The table below lists 18 crystals that contain silicon with their elastic constant C44 and refractive index, all calculated with PBEsol in VASP 6.6.1.

| crystal | structure | C44 (GPa) | long-wavelength refractive index |
|---|---|---|---|
| BeAl2SiN4 | I-42m | 195 | 2.1 |
| HfSi4GeN8 | F-43m | 193 | 2.5 |
| ZrSi4C5 | I-4 | 124 | 3.2 |
| HfSiO4 | I4_1/amd | 112 | 2.0 |
| YTaSi2O8 | I-4m2 | 94 | 2.0 |
| YTaSiGeO8 | I-4m2 | 76 | 2.1 |
| SiGeSn2O8 | I-4m2 | 74 | 2.1 |
| HfSiS4 | I4_1/amd | 50 | 3.0 |
| Ga2SiS | I-42d | 47 | 3.5 |
| MgSiS3 | R-3 | 38 | 2.7 |
| SiGeSn2O8 | I-4 | 38 | 2.2 |
| TiSiO4 | I-4 | 33 | 1.6 |
| SiGe6O8 | F-43m | 31 | 2.2 |
| SiGeS4 | I-4 | 29 | 2.4 |
| TiSiC2 | R3m | 24 | 3.6 |
| BaNa2SiS4 | I-42m | 14 | 2.1 |
| K2SiF6 | Fm-3m | 12 | 1.4 |
| Rb2SiF6 | Fm-3m | 9 | 1.4 |

- The elastic constant C44 ranges from 9 GPa for Rb2SiF6 up to 195 GPa for BeAl2SiN4.
- If we compare the elastic constant C44 with the refractive index, no consistent pattern appears for these crystals.
- If we separate out the 3 crystals that contain hafnium, their elastic constant C44 averages 118 GPa. For the rest, the average is 56 GPa.